For 10 point defects in crystals that contain fluorine, the gap between filled and empty levels and maximum atomic spin moment were calculated with LDA in SIESTA 5.4.2. The results follow. The geometries come from an earlier relaxation with PBEsol.

```
crystal    crystal structure                                                             defect  gap between filled and empty levels (eV)  max. spin moment of an atom (μB)
CdPtF6                   R-3                                       Cd vacancy, cell of 31 atoms                                      0.00                               0.3
CaZnF4                  Cmmm                                         Ag-doped, cell of 24 atoms                                      0.00                               0.5
LiF                rock salt                                       Li vacancy, cell of 53 atoms                                      0.00                               0.1
PbF2                    R-3m  Se-doped, −3% biaxial strain in the (111) plane, cell of 24 atoms                                      0.00                               0.5
MnNiF4                  Cmmm                                         Bi-doped, cell of 24 atoms                                      0.00                               4.5
CsKAs2F12                P-1                                                             25% Si                                      0.04                               0.2
NaPF6                    R-3                                        P vacancy, cell of 31 atoms                                      0.11                               0.8
BaSrLi2F6             P4/mmm                                                           12.5% Cd                                      0.13                               0.3
Rb2KAlF6               Fm-3m                                         Hg-doped, cell of 40 atoms                                      0.20                               0.5
MgF2                P4_2/mnm   O-doped, −1% biaxial strain in the (001) plane, cell of 24 atoms                                      0.79                               0.9
```

No clear relation between gap between filled and empty levels and maximum atomic spin moment is apparent in this table.